**Table of density of states near the Fermi level, formation energy and mean nearest-neighbour distance for crystals of four elements**

The density of states near the Fermi level, formation energy and mean nearest-neighbour distance given here for 12 crystals of four elements came from LDA calculations run in SIESTA 5.4.2. The column of mean atomic mass was derived from the chemical formula alone and was not calculated.

```json
[
  {"crystal": "NaGaTeSe", "structure": "P-6m2", "DOS within 0.2 eV of the Fermi level (states/eV per atom)": 0.99, "formation energy (eV/atom)": -0.192, "mean nearest-neighbour distance (Å)": 2.6239, "mean atomic mass (u)": 74.8},
  {"crystal": "AlCoCuIr", "structure": "P3m1", "DOS within 0.2 eV of the Fermi level (states/eV per atom)": 0.94, "formation energy (eV/atom)": -0.090, "mean nearest-neighbour distance (Å)": 2.4617, "mean atomic mass (u)": 85.4},
  {"crystal": "In2W2SiP", "structure": "Amm2", "DOS within 0.2 eV of the Fermi level (states/eV per atom)": 0.46, "formation energy (eV/atom)": 0.031, "mean nearest-neighbour distance (Å)": 2.5599, "mean atomic mass (u)": 109.4},
  {"crystal": "ScGaGe2Te5", "structure": "P3m1", "DOS within 0.2 eV of the Fermi level (states/eV per atom)": 0.34, "formation energy (eV/atom)": -0.428, "mean nearest-neighbour distance (Å)": 2.8216, "mean atomic mass (u)": 99.8},
  {"crystal": "TaSnSe2S2", "structure": "C2/m", "DOS within 0.2 eV of the Fermi level (states/eV per atom)": 0.34, "formation energy (eV/atom)": -0.728, "mean nearest-neighbour distance (Å)": 2.5372, "mean atomic mass (u)": 87.0},
  {"crystal": "Ti2Nb2MoC5", "structure": "R-3m", "DOS within 0.2 eV of the Fermi level (states/eV per atom)": 0.33, "formation energy (eV/atom)": -0.670, "mean nearest-neighbour distance (Å)": 2.1670, "mean atomic mass (u)": 43.8},
  {"crystal": "LiAgPtSn", "structure": "F-43m", "DOS within 0.2 eV of the Fermi level (states/eV per atom)": 0.30, "formation energy (eV/atom)": -0.442, "mean nearest-neighbour distance (Å)": 2.7508, "mean atomic mass (u)": 107.2},
  {"crystal": "Ni3PtSi3Ge", "structure": "Pm", "DOS within 0.2 eV of the Fermi level (states/eV per atom)": 0.30, "formation energy (eV/atom)": -0.546, "mean nearest-neighbour distance (Å)": 2.3052, "mean atomic mass (u)": 66.0},
  {"crystal": "Al3NiCuPt", "structure": "P4mm", "DOS within 0.2 eV of the Fermi level (states/eV per atom)": 0.29, "formation energy (eV/atom)": -0.662, "mean nearest-neighbour distance (Å)": 2.5150, "mean atomic mass (u)": 66.4},
  {"crystal": "BaNaTa2O6", "structure": "P4/mmm", "DOS within 0.2 eV of the Fermi level (states/eV per atom)": 0.16, "formation energy (eV/atom)": -3.347, "mean nearest-neighbour distance (Å)": 2.1528, "mean atomic mass (u)": 61.8},
  {"crystal": "HfTlIrRu", "structure": "F-43m", "DOS within 0.2 eV of the Fermi level (states/eV per atom)": 0.16, "formation energy (eV/atom)": -0.296, "mean nearest-neighbour distance (Å)": 2.7772, "mean atomic mass (u)": 169.0},
  {"crystal": "HfSi3Ge2C2", "structure": "Cm", "DOS within 0.2 eV of the Fermi level (states/eV per atom)": 0.13, "formation energy (eV/atom)": -0.002, "mean nearest-neighbour distance (Å)": 2.0598, "mean atomic mass (u)": 54.0}
]
```

At the two ends of the range of mean nearest-neighbour distance stood ScGaGe2Te5 with 2.8216 Å and HfSi3Ge2C2 with 2.0598 Å. A higher mean atomic mass tended to go with a larger mean nearest-neighbour distance in this table. In2W2SiP and ScGaGe2Te5 did not fit this. The mean atomic mass of In2W2SiP was higher (109.4 u against 99.8 u), but its mean nearest-neighbour distance, 2.5599 Å, was smaller than the 2.8216 Å of ScGaGe2Te5.

Some of the crystals listed here exist only on paper. The calculations did not establish whether each of them can be made.